**Point defects in crystals that contain nickel: maximum atomic spin moment and density of states near the Fermi level**

Calculated values (r2SCAN, VASP) of the maximum atomic spin moment and density of states near the Fermi level are tabulated for 7 point defects in crystals that contain nickel. Relaxation of the structures had been done with PBEsol in advance.

```
crystal	crystal structure	defect	max. spin moment of an atom (μB)	DOS within 0.4 eV of the Fermi level (states/eV per atom)
CaNi4O8	R-3m	Au-doped, cell of 26 atoms	1.6	0.22
Al3CoNiIr	P4mm	8.33% Ge	0.8	0.29
Al2CoNi	P2/m	Zn-doped, cell of 32 atoms	1.1	0.52
NiMoSi	half-Heusler	25% Ga	1.4	0.64
FeNi3	Cu3Au type	Cd-doped, cell of 32 atoms	3.1	0.64
NiCu	WC type	12.5% Co	2.0	0.87
Ni	fcc	12.5% Mn	3.5	0.91
```

The density of states near the Fermi level ranges from 0.22 states/eV per atom for Au-doped CaNi4O8 to 0.91 states/eV per atom for Ni with 12.5% Mn. A tendency is seen for the maximum atomic spin moment to be larger in crystals whose density of states near the Fermi level is higher. Against the tendency, the maximum atomic spin moment of Zn-doped Al2CoNi is smaller than that of Au-doped CaNi4O8 (1.1 μB against 1.6 μB), although Zn-doped Al2CoNi has the higher density of states near the Fermi level (0.52 states/eV per atom against 0.22 states/eV per atom).